### Effective electron mass, mean nearest-neighbour distance and formation energy for a set of crystals that contain germanium

I calculated effective electron mass, mean nearest-neighbour distance and formation energy for 10 crystals that contain germanium with PBE, using GPAW. The results are collected in the table below.

| crystal | structure | electron mass (mₑ) | mean nearest-neighbour distance (Å) | formation energy (eV/atom) |
|---|---|---|---|---|
| Ge2PbTe3 | P-3m1 | 0.100 | 3.0563 | −0.17 |
| GeSnTeS | Cm | 0.230 | 2.6763 | −0.23 |
| Ge2TeS | Cm | 0.185 | 2.6006 | −0.15 |
| Si4GeSn | Imm2 | 0.252 | 2.4461 | 0.10 |
| SiGe | zinc blende | 0.270 | 2.4305 | 0.03 |
| Hf2GeN4 | Imma | 0.437 | 2.0559 | −0.86 |
| Mg2ZrGeO6 | R3 | 0.537 | 1.9789 | −2.57 |
| Si2GeSnO8 | Pmmm | 0.282 | 1.8522 | −1.92 |
| Si9Ge3N16 | P1 | 0.498 | 1.7572 | −0.75 |
| SiGeSnO6 | P2 | 0.476 | 1.7115 | −1.81 |

The largest value of effective electron mass in this set, 0.537 mₑ, is that of Mg2ZrGeO6. The smallest, 0.100 mₑ, is that of Ge2PbTe3. On the whole, a larger effective electron mass goes with a smaller mean nearest-neighbour distance in this table. Mg2ZrGeO6 and SiGeSnO6 are an exception. Mg2ZrGeO6 has the larger effective electron mass (0.537 mₑ against 0.476 mₑ). Yet its mean nearest-neighbour distance is larger, at 1.9789 Å against 1.7115 Å.